## Calculated defect formation energy, outward shift of the neighbours and maximum shift of a host atom of gallium vacancies

Using UPET 0.3.1 with PET-OMAD-S, we computed defect formation energy, outward shift of the neighbours and maximum shift of a host atom for 7 gallium vacancies. The values follow.

| crystal | crystal structure | defect | defect formation energy (eV) | mean outward shift of neighbours (Å) | max. shift of a host atom (Å) |
|---|---|---|---|---|---|
| K2Ga3 | I4/mmm | Ga vacancy (5-fold site), cell of 29 atoms | 0.67 | −0.470 | 2.225 |
| Al3GaSb2P2 | P-4m2 | Ga vacancy, cell of 31 atoms | 1.78 | −0.391 | 0.395 |
| Ga3Bi2As | Imm2 | Ga vacancy (next to 2 As and 2 Bi), cell of 29 atoms | 1.25 | −0.299 | 0.466 |
| Ga5Pd | I4/mcm | Ga vacancy (9-fold site), cell of 23 atoms | 0.27 | −0.104 | 0.573 |
| Al2Ga | C2/m | Ga vacancy, cell of 35 atoms | 0.44 | −0.066 | 0.133 |
| Ti2GaC | P6_3/mmc | Ga vacancy, cell of 31 atoms | 2.58 | −0.005 | 0.037 |
| AlGaAu | R-3m | Ga vacancy, cell of 23 atoms | 1.13 | 0.022 | 0.091 |

The largest outward shift of the neighbours belongs to the Ga vacancy in AlGaAu (0.022 Å), the smallest to the Ga vacancy in K2Ga3 (−0.470 Å). Crystals whose outward shift of the neighbours is larger tend to have a smaller maximum shift of a host atom. This does not hold for the Ga vacancy in Ga5Pd and the Ga vacancy in Al3GaSb2P2. Although the Ga vacancy in Ga5Pd has the larger outward shift of the neighbours (−0.104 Å against −0.391 Å), its maximum shift of a host atom of 0.573 Å is larger than the 0.395 Å of the Ga vacancy in Al3GaSb2P2.